# A table of computed formation energy and band gap for crystals of space group Pmn2_1 that contain oxygen

We calculated the formation energy and band gap of 10 crystals of space group Pmn2_1 that contain oxygen with PBEsol. The runs were done in GPAW. The table below collects the results.

```json
[
  {"crystal": "MgCdW2O6", "formation energy (eV/atom)": -1.7850, "band gap (eV)": 0.000},
  {"crystal": "TaVO5", "formation energy (eV/atom)": -2.5261, "band gap (eV)": 1.616},
  {"crystal": "ZrSiO4", "formation energy (eV/atom)": -2.9412, "band gap (eV)": 2.508},
  {"crystal": "TiGeO4", "formation energy (eV/atom)": -2.4252, "band gap (eV)": 1.628},
  {"crystal": "BaSrO4", "formation energy (eV/atom)": -1.8938, "band gap (eV)": 2.491},
  {"crystal": "SiPbO4", "formation energy (eV/atom)": -1.6207, "band gap (eV)": 0.353},
  {"crystal": "TiSnO4", "formation energy (eV/atom)": -2.4057, "band gap (eV)": 1.837},
  {"crystal": "YNbO4", "formation energy (eV/atom)": -3.0829, "band gap (eV)": 2.769},
  {"crystal": "TiSiO4", "formation energy (eV/atom)": -2.8662, "band gap (eV)": 1.662},
  {"crystal": "MgHf2CdO6", "formation energy (eV/atom)": -2.8286, "band gap (eV)": 3.165}
]
```

MgHf2CdO6 has the largest band gap in the table, at 3.165 eV. MgCdW2O6 has the smallest, at 0.000 eV. Crystals with a higher formation energy tend to have a smaller band gap. The trend is not strict. An exception appears for BaSrO4 and TaVO5. Their formation energies are -1.8938 eV/atom and -2.5261 eV/atom, so the formation energy of BaSrO4 is higher. Their band gaps are 2.491 eV and 1.616 eV, so the band gap of BaSrO4 is larger. MgHf2CdO6 and ZrSiO4 form one more exception. The higher formation energy belongs to MgHf2CdO6 (-2.8286 eV/atom, compared with -2.9412 eV/atom for ZrSiO4). The band gap of MgHf2CdO6, at 3.165 eV, is larger than the 2.508 eV found for ZrSiO4. The formation energy barely separates TiSiO4 (-2.8662 eV/atom) from MgHf2CdO6 (-2.8286 eV/atom). The band gap does, with 1.662 eV against 3.165 eV. PBEsol usually gives band gaps that are smaller than measured.